Calculated elastic constant C33 and shear modulus for a set of crystals of four elements

The table below lists the elastic constant C33 and shear modulus of 16 crystals of four elements. All values were calculated with PET-MAD-S 1.6 in UPET.

```
crystal,structure,C33 (GPa),shear modulus (GPa)
Zn3Hg3Te4Se2,P3m1,87,17.60
MgZn2CdS4,P-42m,90,24.86
MgGeSeS,R3m,108,26.55
LaYPt4Ge4,P4mm,172,26.71
Sr2Ag2BiAs,P-6m2,56,27.12
Y3AlCdS7,P6_3,106,34.40
Sc2TiAgN4,P-6m2,253,41.62
YGaIn2N4,P3m1,229,49.33
AlGa2PN2,P3m1,282,72.04
AlGaIn2O6,R3,294,90.52
Al5BP2N4,P3m1,345,93.68
Li2TiWO6,P4/m,453,97.48
Ta2W3CN4,I4/mmm,329,104.54
TaWMoC2,R3m,441,127.31
Nb2Mo2P3C,P3m1,446,134.55
Nb2Mo2CN3,P3m1,571,182.81
```

The shear modulus and the elastic constant C33 vary largely in the same direction: a higher shear modulus usually coincides with a higher elastic constant C33. One deviation concerns Sr2Ag2BiAs and MgZn2CdS4. The shear modulus is higher for Sr2Ag2BiAs, at 27.12 GPa against 24.86 GPa, but the elastic constant C33 of Sr2Ag2BiAs, 56 GPa, is lower than that of MgZn2CdS4, 90 GPa. The highest elastic constant C33 in the table belongs to Nb2Mo2CN3, with 571 GPa. The lowest elastic constant C33 is that of Sr2Ag2BiAs, with 56 GPa.